## A table of defect formation energy, outward shift of the neighbours and maximum shift of a host atom for tungsten vacancies

Calculations with r2SCAN+rVV10 in VASP provide the defect formation energy, outward shift of the neighbours and maximum shift of a host atom of the 9 tungsten vacancies gathered in the table below.

```
crystal    crystal structure                                              defect  defect formation energy (eV)  mean outward shift of neighbours (Å)  max. shift of a host atom (Å)
NbW2SnS8               P-6m2                         W vacancy, cell of 35 atoms                          5.16                                 0.089                          0.323
W2Te2SeS                P3m1  W vacancy (next to 3 S and 3 Se), cell of 23 atoms                          4.96                                 0.053                          0.144
NbW3Se8                 Pmm2           W vacancy (site 3 of 3), cell of 23 atoms                          3.67                                 0.053                          0.158
W4TeSe7                 P3m1           W vacancy (site 3 of 4), cell of 35 atoms                          5.06                                 0.027                          0.058
NbW2MoSe8               Pmm2           W vacancy (site 2 of 2), cell of 23 atoms                          5.07                                 0.005                          0.070
WSeS                   P-6m2          W vacancy (next to 6 Se), cell of 23 atoms                          4.98                                −0.022                          0.089
W2TeSe3                 P3m1           W vacancy (site 3 of 4), cell of 35 atoms                          3.50                                −0.035                          0.184
WTe2                P6_3/mmc                         W vacancy, cell of 23 atoms                          2.36                                −0.040                          0.335
WTeS                   P-6m2          W vacancy (next to 6 Te), cell of 35 atoms                          2.41                                −0.092                          0.115
```

- Among these crystals the outward shift of the neighbours is largest for the W vacancy in NbW2SnS8, at 0.089 Å, and smallest for the W vacancy in WTeS, at −0.092 Å.
- The defect formation energy and the outward shift of the neighbours tend to go together: where the defect formation energy is higher, the outward shift of the neighbours is mostly larger as well.
- A departure from this tendency is seen for the W vacancy in NbW2MoSe8 and the W vacancy in W2Te2SeS. Of the two, the W vacancy in NbW2MoSe8 has the higher defect formation energy, 5.07 eV compared with 4.96 eV, whereas its outward shift of the neighbours, 0.005 Å, is smaller than the 0.053 Å of the W vacancy in W2Te2SeS.
- Among the 3 crystals that contain niobium, the outward shift of the neighbours is 0.049 Å on average, while the remaining crystals give a mean of −0.018 Å.

The energies of the defects, all of them neutral, are stated for atoms exchanged with the pure elements.